### Computed ionisation energy, minimum direct gap and electron affinity for films that contain boron

Below are 17 films that contain boron, each with its ionisation energy, minimum direct gap and electron affinity as calculated with r2SCAN in VASP. Before these calculations, we relax all crystal structures with PBEsol.

```
crystal             crystal structure                     film  ionisation energy (eV)  minimum direct gap (eV)  electron affinity (eV)
BN(11-20)                    wurtzite                    3.8 Å                   6.456                      3.3                    3.76
B6As(10-11)                      R-3m                    9.7 Å                   5.610                      0.4                    5.29
AlB2N3(100)                     I-4m2                    8.1 Å                   5.561                      1.8                    3.76
AlBSbAs(11-20)                    R3m                    3.8 Å                   5.506                      1.6                    3.97
Al5Ga3B2N10(11-20)                  –    8 Å, B at the surface                   5.500                      2.7                    2.83
B2AsN(010)                       C2/m                    5.3 Å                   5.359                      0.6                    5.09
AlBAs2(11-20)                     R3m                    7.4 Å                   5.337                      1.2                    4.41
AlB2Sb2As(11-20)                 P3m1                    3.8 Å                   5.305                      1.5                    4.02
AlInB2Sb4(010)                     Cm                    4.0 Å                   5.270                      1.2                    4.09
BAs(110)                            –  14 Å, As at the surface                   5.265                      1.8                    4.72
InBP2(11-20)                      R3m                    7.3 Å                   5.156                      1.0                    4.40
B2SbAs(11-20)                     R3m                    7.1 Å                   5.145                      1.1                    4.61
Al2B2PN3(010)                      Cm                    6.7 Å                   5.092                      2.1                    3.10
B3PN2(11-20)                     P3m1                    6.9 Å                   4.980                      1.0                    4.44
B4PN3(11-20)                     P3m1                    6.7 Å                   4.813                      1.5                    3.53
In2BSb3(100)                     Imm2                    6.3 Å                   4.661                      0.3                    4.49
InBSbN(11-20)                    P3m1                    7.2 Å                   4.427                      0.4                    4.20
```

Ranking the crystals by minimum direct gap and by electron affinity gives broadly opposite orders, with a larger minimum direct gap usually meaning a smaller electron affinity. The tendency does not hold between BAs(110) and InBSbN(11-20): the minimum direct gap is 1.8 eV for BAs(110) and 0.4 eV for InBSbN(11-20), but the electron affinity is 4.72 eV for BAs(110) and 4.20 eV for InBSbN(11-20), so BAs(110) has the larger electron affinity. A further exception is B2AsN(010). Compared with In2BSb3(100), it shows a larger minimum direct gap (0.6 eV versus 0.3 eV) but an electron affinity that is larger (5.09 eV versus 4.49 eV). Of all entries, BN(11-20) reaches the largest minimum direct gap (3.3 eV), while In2BSb3(100) shows the smallest (0.3 eV). Among the 4 crystals that contain indium, the mean minimum direct gap is 0.7 eV, against 1.6 eV for all other entries.